Films with (100) faces: net spin moment per atom, work function and density of states near the Fermi level

The table below lists the net spin moment per atom, work function and density of states near the Fermi level of 8 films with (100) faces. I calculated all values with r2SCAN in VASP 6.6.1. All structures were first relaxed with PBEsol, and the calculations start from those.

```
crystal          crystal structure                     film  net moment per atom (μB)  work function (eV)  DOS within 0.2 eV of the Fermi level (states/eV per atom)
VO2(100)                  P4_2/mnm                    9.1 Å                      0.33               5.992                                                      0.323
FeCo(100)                     Cmmm                    7.0 Å                      2.39               3.828                                                      0.582
MgMnGe(100)                 P4/nmm                    3.8 Å                      1.21               3.973                                                      0.599
CoNi2Cu2Ru(100)                  –  12 Å, Ru at the surface                      0.63               5.392                                                      0.737
CoPd(100)                        –   8 Å, Pd at the surface                      1.18               4.404                                                      0.856
FeNi(100)                   P4/nmm                    7.3 Å                      1.80               4.159                                                      0.876
Fe5Ni2(100)                   C2/m                    4.1 Å                      2.29               4.586                                                      0.880
CoNi6(100)                    C2/m                   14.9 Å                      0.88               4.632                                                      1.094
```

The net spin moment per atom and the work function largely move against each other: the larger the one, the smaller the other, as a rule. The rule does not hold for Fe5Ni2(100) compared with MgMnGe(100). Its net spin moment per atom is larger (2.29 μB versus 1.21 μB), but its work function is larger (4.586 eV versus 3.973 eV). If I sort the table by net spin moment per atom, FeCo(100) comes out on top at 2.39 μB and VO2(100) at the bottom at 0.33 μB. The 3 crystals that contain iron average 2.16 μB in net spin moment per atom. The remaining ones average 0.85 μB.